The mean nearest-neighbour distance, density of states near the Fermi level and surface energy of 17 films with (11-20) faces are tabulated below. I obtained them from calculations with r2SCAN, carried out in VASP.

| crystal | crystal structure | film | mean nearest-neighbour distance (Å) | DOS within 0.2 eV of the Fermi level (states/eV per atom) | surface energy (J/m²) |
|---|---|---|---|---|---|
| NbN(11-20) | WC type | 7.3 Å | 2.144 | 0.527 | 3.174 |
| LaHg2(11-20) | P6/mmm | 12.5 Å | 3.071 | 0.847 | 0.919 |
| Ag(11-20) | R-3m | 5.7 Å | 2.810 | 0.351 | 1.075 |
| AlB2(11-20) | P6/mmm | 4.5 Å | 1.905 | 0.298 | 2.316 |
| Y2C(11-20) | R-3m | 7.1 Å | 2.289 | 0.710 | 1.352 |
| Ta2C(11-20) | CdI2 type | 7.7 Å | 2.125 | 0.564 | 3.688 |
| NbP(11-20) | WC type | 4.9 Å | 2.500 | 0.978 | 2.363 |
| ZnCuTe2(11-20) | P3m1 | 8.3 Å | 2.531 | 0.471 | 0.362 |
| ZrVC2(11-20) | R-3m | 7.8 Å | 2.068 | 0.343 | 2.884 |
| WN(11-20) | WC type | 10.0 Å | 2.148 | 0.415 | 1.854 |
| Co2NiSi6(11-20) | P-3m1 | 3.8 Å | 2.270 | 0.475 | 1.720 |
| CaSi2(11-20) | R-3m | 7.7 Å | 2.521 | 0.267 | 0.987 |
| CaSiGe(11-20) | R3m | 11.7 Å | 2.606 | 0.233 | 1.019 |
| TaN(11-20) | WC type | 7.3 Å | 2.144 | 0.494 | 3.430 |
| GaInTe2(11-20) | R-3m | 6.4 Å | 2.812 | 0.245 | 0.306 |
| Ti2TaW3(11-20) | P3m1 | 6.7 Å | 2.682 | 1.237 | 2.797 |
| YB2(11-20) | P6/mmm | 8.2 Å | 2.048 | 0.345 | 2.099 |

Crystals with a higher surface energy tend to have a smaller mean nearest-neighbour distance, though not in every case. Not every crystal fits. Compared with Y2C(11-20), Ti2TaW3(11-20) has a higher surface energy (2.797 J/m² versus 1.352 J/m²) but a larger mean nearest-neighbour distance (2.682 Å versus 2.289 Å). LaHg2(11-20) has the largest mean nearest-neighbour distance in the table, at 3.071 Å, and AlB2(11-20) the smallest mean nearest-neighbour distance, at 1.905 Å.